## Table of band gaps for crystals of three elements

I ran r2SCAN0 calculations in the unnamed code for 7 crystals of three elements, and the table gives the band gaps that came out of them. The crystal structures used here had already been relaxed with PBE+D3(BJ). I did not calculate the mean atomic mass. It comes directly from the chemical formula.

| crystal | structure | band gap (eV) | mean atomic mass (u) |
|---|---|---|---|
| CaMgCl4 | C2/m | 7.62 | 34.4 |
| ScSbSe3 | Pnma | 2.35 | 80.7 |
| GaSbSe3 | Pnma | 2.17 | 85.7 |
| SbAsSe3 | Pnma | 1.71 | 86.7 |
| Y2GeI2 | R-3m | 1.36 | 100.8 |
| BiSbSe3 | Pnma | 1.94 | 113.5 |
| W4Te3Se5 | Cm | 1.89 | 126.1 |

I find the largest band gap for CaMgCl4, 7.62 eV, and the smallest for Y2GeI2, 1.36 eV. Crystals with a larger band gap mostly have a lower mean atomic mass. The tendency does not hold for BiSbSe3 and SbAsSe3. The band gap of BiSbSe3 is 1.94 eV and that of SbAsSe3 is 1.71 eV, but the mean atomic mass of BiSbSe3, 113.5 u, is higher than the 86.7 u of SbAsSe3. Comparing W4Te3Se5 with Y2GeI2 gives another exception. With 1.89 eV against 1.36 eV, the band gap of W4Te3Se5 is larger, whereas its mean atomic mass is higher: 126.1 u against 100.8 u.